### The lattice parameter c and band gap of crystals of space group P2/c that contain oxygen

The table below lists the lattice parameter c and band gap of 7 crystals of space group P2/c that contain oxygen, all calculated with LDA in VASP 6.6.1.

```
crystal	c (Å)	band gap (eV)
HfTiO4	5.6814	2.830
LaTaO4	5.4217	3.834
YTaO4	5.2480	3.997
TaInO4	5.1318	3.666
ScTaO4	5.0644	4.068
ScNbO4	5.0375	3.532
MgWO4	4.8893	3.218
```

We find no clear relation between the band gap and the lattice parameter c in this table. Down the group, the lattice parameter c increases without interruption: ScTaO4 5.0644 Å, YTaO4 5.2480 Å, LaTaO4 5.4217 Å.